The 13 crystals of four elements in the following table are characterised by their mean nearest-neighbour distance, formation energy and density, each value being the result of a calculation with MACE-MPA-0 in MACE 0.3.16.

| crystal | structure | mean nearest-neighbour distance (Å) | formation energy (eV/atom) | density (g/cm³) |
|---|---|---|---|---|
| Ba3HfNb2O9 | P4/mmm | 2.2491 | −3.11 | 7.02 |
| ScGaIn2O6 | R3 | 2.0469 | −2.25 | 6.08 |
| SrCu2B2O6 | I4/mcm | 1.5989 | −2.05 | 3.87 |
| ZrSiGeO6 | P2 | 1.7091 | −2.62 | 2.85 |
| Li4Fe3MoP4 | Amm2 | 2.3750 | −0.60 | 4.08 |
| HfSi2SnO8 | Pm | 1.8724 | −2.62 | 6.52 |
| TaCoIrRu | Pmmm | 2.6967 | −0.37 | 15.68 |
| Si14Ge4SnC | P1 | 2.2745 | 0.10 | 3.30 |
| RbPH2O4 | Fdd2 | 1.4578 | −2.01 | 2.73 |
| GaCuBTe4 | I-4 | 2.4018 | −0.05 | 5.81 |
| HfZn4SiO8 | I-4 | 1.8513 | −2.20 | 5.47 |
| MnCoSiGe | P2_1 | 2.3361 | −0.32 | 7.49 |
| YScSi2O7 | C2/c | 1.7388 | −3.35 | 3.60 |

- Among these crystals the mean nearest-neighbour distance is largest for TaCoIrRu, at 2.6967 Å, and smallest for RbPH2O4, at 1.4578 Å.
- Comparing the mean nearest-neighbour distance with the density, one finds that the two mostly rise together, a larger mean nearest-neighbour distance going with a higher density in most of the table.
- A departure from this tendency is seen for Li4Fe3MoP4 and HfSi2SnO8. Of the two, Li4Fe3MoP4 has the larger mean nearest-neighbour distance, 2.3750 Å compared with 1.8724 Å, whereas its density, 4.08 g/cm³, is lower than the 6.52 g/cm³ of HfSi2SnO8.